Each row of the table is one of 21 crystals of space group R3m, and the columns give the bulk modulus, lattice parameter a and elastic constant C44. These values were obtained by calculation with PET-MAD-S 1.6+D3(BJ) in UPET 0.3.1.

```
crystal      bulk modulus (GPa)   a (Å)  C44 (GPa)
Si6SnC7                   197.7  3.1446      129.7
ZnSiN2                    192.1  3.0362       83.0
Y2ScInN4                  169.8  3.3526       95.9
ScInN2                    138.4  3.4904       38.1
Al7GaP8                    82.5  3.8505       42.6
Al5AsP4                    79.6  3.8813       41.1
Ga5AsP4                    77.8  3.8621       42.8
Ga5Sb2P3                   66.5  4.0165       35.8
Al2Ga2InAs5                65.4  4.0509       31.9
Ga6InAs7                   63.4  4.0321       33.5
In6BAs7                    60.1  4.1762       24.6
ZnHgSeS                    58.8  4.0337       18.3
CdHg4S5                    58.0  4.1685        9.6
MoAsBr                     57.9  3.2866        9.3
AlIn4Sb2P3                 57.9  4.2690       22.8
Zn2TeSe                    55.4  4.1392       23.6
In5Sb3P2                   51.5  4.4063       20.8
MoTeSe                     44.7  3.4323       16.8
ScBiTe2Se                  38.0  4.1204       23.8
Bi3SbSe6                   35.3  4.1236       20.7
Al4TeSe2S                  29.0  3.7882        8.5
```

Start by finding the ends of the range. Si6SnC7 has the highest elastic constant C44 in the table, 129.7 GPa, and Al4TeSe2S has the lowest elastic constant C44, 8.5 GPa. In this table, bulk modulus and elastic constant C44 tend to move in the same direction, with a higher bulk modulus in most cases pairing with a higher elastic constant C44.

The trend breaks for CdHg4S5 and ScBiTe2Se: CdHg4S5 has a higher bulk modulus (58.0 GPa, against 38.0 GPa for ScBiTe2Se), but the elastic constant C44 of CdHg4S5 is lower, at 9.6 GPa against 23.8 GPa. If we take only the crystals that contain nitrogen, there are 3 of them, and their mean elastic constant C44 is 72.3 GPa. The remaining ones come to 30.9 GPa.